### Table of longitudinal speed of sound, lattice parameter a and Young's modulus for crystals of the CsCl type

This table holds longitudinal speed of sound, lattice parameter a and Young's modulus for 12 crystals of the CsCl type, each obtained from LDA calculations run in GPAW.

```
crystal  longitudinal speed of sound (km/s)  a (Å)  Young's modulus (GPa)
RuSi                                    7.1  2.897                 318.07
NbMo                                    6.1  3.168                 240.77
TiOs                                    5.8  3.037                 372.30
ScRu                                    5.6  3.134                 160.38
AlIr                                    5.3  2.971                 267.01
TaMo                                    5.1  3.171                 250.85
InNi                                    4.7  3.059                 130.28
NiGe                                    4.6  2.900                  48.91
YZn                                     4.4  3.471                  91.41
HfCo                                    4.4  3.080                 140.36
CaIn                                    3.9  3.734                  62.38
LiIn                                    3.6  3.291                  62.68
```

A higher longitudinal speed of sound tends to go with a higher Young's modulus in this set. The trend breaks for NbMo and AlIr. Although the longitudinal speed of sound of NbMo is higher, at 6.1 km/s against 5.3 km/s, its Young's modulus of 240.77 GPa is lower than the 267.01 GPa of AlIr. Another case is ScRu against TaMo. The longitudinal speed of sound is 5.6 km/s for ScRu and 5.1 km/s for TaMo, so ScRu has the higher longitudinal speed of sound. Its Young's modulus, however, is lower, at 160.38 GPa compared with 250.85 GPa for TaMo. For the remaining entries the mean longitudinal speed of sound is 5.4 km/s, against 4.1 km/s for the 3 that contain indium.